Crystals that contain aluminium: elastic constant C13 and phonon-limited resistivity at 300 K

For 15 crystals that contain aluminium, we calculated the elastic constant C13 and phonon-limited resistivity at 300 K with PBEsol, running the unnamed code. Here is what came out. Whether all of these crystals can be made is not something these calculations tell us, and some are known only on paper.

```
crystal            C13 (GPa)  resistivity from phonons at 300 K (μΩ cm)
Zr4AlSiN2 (P-6m2)     118.48                                       31.2
AlRh2Mo (P4/mmm)      187.58                                        8.8
ZrAl6W (P4/mmm)        55.30                                       53.4
TiAlWC (P6_3mc)       115.12                                       22.0
TiAl (P4/mmm)          91.22                                       19.7
Al5RhMo2 (P4/mmm)     113.52                                       66.8
TiAl5Rh (P4/mmm)       81.40                                       16.4
ZrTa3Al2C2 (P3m1)     116.73                                       21.6
TiAl2Ir (I-4m2)       142.44                                       43.5
Zr4Al2CN (P-3m1)       90.74                                       34.7
ZrAl2W3C2 (P3m1)      147.90                                       26.3
ZrTaAlC (P-6m2)       105.20                                       34.8
NbAl5 (R-3c)           59.35                                       14.4
ZrHfAlN3 (I4mm)       129.34                                       17.8
Nb2AlN (P6_3/mmc)     143.06                                       35.1
```

Knowing the elastic constant C13 of a crystal in this table tells us little about its phonon-limited resistivity at 300 K. AlRh2Mo comes out on top for elastic constant C13 with 187.58 GPa, while ZrAl6W sits at the bottom with 55.30 GPa.